# Data on crystals that contain barium: maximum atomic spin moment and band gap

The table below gives the maximum atomic spin moment and band gap of 14 crystals that contain barium, calculated with TPSS in VASP. All crystal structures were relaxed beforehand with PBEsol.

```
crystal     structure  max. spin moment of an atom (μB)  band gap (eV)
BaNiF4         Cmc2_1                             1.719            1.6
BaTi3O6        P4/mmm                             1.513            0.0
BaMnSbP        I4/mmm                             3.377            0.0
BaV2Ni2O8         R-3                             1.448            1.4
Ba2TaFeO6       Fm-3m                             1.604            0.0
BaMnBiP        I4/mmm                             3.510            0.0
BaNi2Sb2O8        R-3                             1.539            0.5
BaMnAsP        I4/mmm                             3.060            0.0
BaNi2P2O8         R-3                             1.618            2.2
Ba2TiRuO6      P4/mmm                             0.732            0.0
Ba3LiRuO6        R-3c                             1.898            0.7
BaNi2As2O8        R-3                             1.585            2.1
BaSrFeBiO6      F-43m                             2.497            0.0
BaTiFe2O6          R3                             3.723            0.9
```

Of the crystals listed, BaTiFe2O6 has the largest maximum atomic spin moment (3.723 μB) and Ba2TiRuO6 the smallest maximum atomic spin moment (0.732 μB). There is no evident connection here between band gap and maximum atomic spin moment.